**Table of formation energy and density: crystals that contain carbon**

For 13 crystals that contain carbon, the following table gives the formation energy and density. All values were calculated with r2SCAN+D4, using the unnamed plane-wave code.

| crystal | formation energy (eV/atom) | density (g/cm³) |
|---|---|---|
| HgH4C3NF2 (P-1) | −0.5177 | 4.47 |
| HgH4C3Br2N (P-1) | −0.2797 | 4.05 |
| HgH4C3NCl2 (P-1) | −0.3136 | 3.54 |
| CsCN (Amm2) | −0.4188 | 3.49 |
| SiC (R3m) | −0.3748 | 3.24 |
| SiC (zinc blende) | −0.3753 | 3.24 |
| SiC (wurtzite) | −0.3713 | 3.24 |
| H3Se2C4NO (P-1) | −0.0976 | 2.74 |
| H3SeC4 (P2_1/c) | 0.0972 | 2.22 |
| H3C4S2NO (P-1) | −0.2011 | 1.78 |
| H8SeC13 (P2/c) | 0.0103 | 1.71 |
| H3C4S (P2_1/c) | 0.0100 | 1.49 |
| H8C13O (P2/c) | −0.0876 | 1.45 |

No crystal in the table exceeds H3SeC4 in formation energy, which reaches 0.0972 eV/atom there, and none falls below HgH4C3NF2, at −0.5177 eV/atom. Crystals with a higher density mostly have a lower formation energy.

Not every pair fits, however. For HgH4C3Br2N and SiC (zinc blende) the density is 4.05 g/cm³ and 3.24 g/cm³, and the formation energy is −0.2797 eV/atom and −0.3753 eV/atom, so the higher density here goes with the higher formation energy. The 3 crystals that contain selenium have a mean formation energy of 0.0033 eV/atom, the others one of −0.2930 eV/atom.